On the band gap, surface energy and electron affinity of films that contain chlorine

In this section we turn to 10 films that contain chlorine, whose band gap, surface energy and electron affinity were calculated with PBEsol using GPAW and are set out in the table below.

| crystal | crystal structure | film | band gap (eV) | surface energy (J/m²) | electron affinity (eV) |
|---|---|---|---|---|---|
| Hg2P3Cl(001) | C2/c | 11.2 Å | 0.33 | 0.63 | 4.822 |
| CuCl(11-20) | wurtzite | 3.7 Å | 1.66 | 0.12 | 3.225 |
| TlBiCl4(010) | Cmmm | 20.2 Å | 1.66 | 0.03 | 4.852 |
| Mg2PCl(11-20) | P-6m2 | 9.0 Å | 1.75 | 0.20 | 3.276 |
| Li2HCl(11-20) | R-3m | 8.3 Å | 3.43 | 0.35 | 1.793 |
| Rb2K3Cl5(010) | C2/m | 5.3 Å | 4.30 | 0.19 | 1.274 |
| NaCl(110) | rock salt | 11.9 Å | 4.37 | 0.35 | 1.884 |
| RbKCl2(11-20) | R-3m | 4.5 Å | 4.62 | 0.22 | 1.358 |
| K2MgCl4(100) | I4/mmm | 4.9 Å | 4.75 | 0.15 | 1.746 |
| BaClF(100) | P4/nmm | 10.9 Å | 4.99 | 0.47 | 1.091 |

The electron affinity and the band gap tend to run in opposite directions: where the electron affinity is larger, the band gap is mostly smaller. Compare K2MgCl4(100) and Rb2K3Cl5(010). Although the electron affinity of K2MgCl4(100) is larger (1.746 eV against 1.274 eV), its band gap (4.75 eV) is larger than the 4.30 eV of Rb2K3Cl5(010).